## The bulk modulus and mean nearest-neighbour distance of crystals of space group Cm compared

The table below lists the bulk modulus and mean nearest-neighbour distance of 13 crystals of space group Cm, all calculated with PET-MAD-S 1.6 in UPET 0.3.1.

```
crystal      bulk modulus (GPa)  mean nearest-neighbour distance (Å)
HfSi4C5                   200.8                                 1.90
GaB3P4                    138.7                                 2.01
Si3Ge5C2                  106.0                                 2.13
Zr5HfN6                   239.0                                 2.27
Ga6SbAs3PN                 71.6                                 2.30
Al3Ga3As2P4                74.4                                 2.38
Al2In3Sb2P3                58.6                                 2.49
Al2GaSb2As5                46.4                                 2.51
Be3Cd4Te6Se                45.2                                 2.53
GaIn4Sb3P2                 50.6                                 2.59
AlGa2Au3Te6                49.3                                 2.64
Rb2K2Se3S3                 16.2                                 2.67
GaIn5Sb6                   43.6                                 2.76
```

The bulk modulus ranges from 16.2 GPa for Rb2K2Se3S3 up to 239.0 GPa for Zr5HfN6. As a rule, though not without exceptions, a larger mean nearest-neighbour distance goes together with a lower bulk modulus in this table. Zr5HfN6 and GaB3P4 go against this tendency. Zr5HfN6 has the larger mean nearest-neighbour distance (2.27 Å against 2.01 Å), yet its bulk modulus is higher: 239.0 GPa against 138.7 GPa. Although the mean nearest-neighbour distance of Zr5HfN6 (2.27 Å) is close to that of Ga6SbAs3PN (2.30 Å), the two crystals differ clearly in bulk modulus, with 239.0 GPa and 71.6 GPa.